We calculated the elastic constant C13 and transverse speed of sound for 13 crystals that contain tungsten with r2SCAN in the unnamed plane-wave code, and the results are listed below.

| crystal | structure | C13 (GPa) | transverse speed of sound (km/s) |
|---|---|---|---|
| PtWMo2 | P4/mmm | 248.0 | 2.829 |
| ZrW3C4 | R-3m | 246.7 | 3.772 |
| Ta2WN3 | P-62m | 210.1 | 3.208 |
| Cu2PtW | P4/mmm | 198.3 | 1.523 |
| ReW3 | P4_2/mmc | 189.6 | 2.686 |
| TaW2 | I4/mmm | 185.0 | 2.600 |
| WMoC | I-4m2 | 179.7 | 3.778 |
| TiTaW2 | P4mm | 160.9 | 2.148 |
| Nb2WCN2 | P-6m2 | 149.9 | 4.350 |
| WPb2 | P6_422 | 89.7 | 1.556 |
| Al5AgWMo | P4/mmm | 77.7 | 3.750 |
| TaAl10W | P312 | 64.2 | 4.196 |
| CaWO4 | I4_1/amd | 47.4 | 2.357 |

The highest elastic constant C13 belongs to PtWMo2 (248.0 GPa), and the lowest to CaWO4 (47.4 GPa). Knowing the transverse speed of sound of a crystal here does not tell you much about its elastic constant C13. The transverse speed of sound is almost equal for ZrW3C4 (3.772 km/s) and Al5AgWMo (3.750 km/s). Their elastic constant C13, however, differs clearly, with 246.7 GPa for ZrW3C4 and 77.7 GPa for Al5AgWMo.